In this round I calculated elastic constant C44, density, bulk modulus and elastic constant C13 for 9 crystals of space group P3m1 using MACE 0.3.16 with MACE-MPA-0, and I list the values here.

```
crystal      C44 (GPa)  density (g/cm³)  bulk modulus (GPa)  C13 (GPa)
TaCr4CN4        100.00            8.656              260.34        177
LaGd3O6          58.07            7.843              127.16         88
LaGdSeO2         58.63            6.896              100.05         69
LaGdSO2          62.58            6.418              104.08         68
LaGdTeO2         52.05            7.113               86.60         61
EuZn2SeC         37.11            6.933               76.21         56
Ge2Sn            21.27            5.408               57.94         38
Zn6Cd2Se3S5      15.52            4.590               56.80         34
Cd5HgTe6         10.05            5.735               33.18         20
```

I find the highest elastic constant C44 for TaCr4CN4, at 100.00 GPa, and the lowest elastic constant C44 for Cd5HgTe6, at 10.05 GPa. Broadly, a crystal with a higher elastic constant C44 also has a higher bulk modulus in these results. I note an exception in LaGdSeO2 compared with LaGd3O6: its elastic constant C44 is higher (58.63 GPa versus 58.07 GPa), while its bulk modulus is lower (100.05 GPa versus 127.16 GPa). Replacing one element by the members below it in its group lowers the elastic constant C44 at every step: LaGdSO2 62.58 GPa, LaGdSeO2 58.63 GPa, LaGdTeO2 52.05 GPa.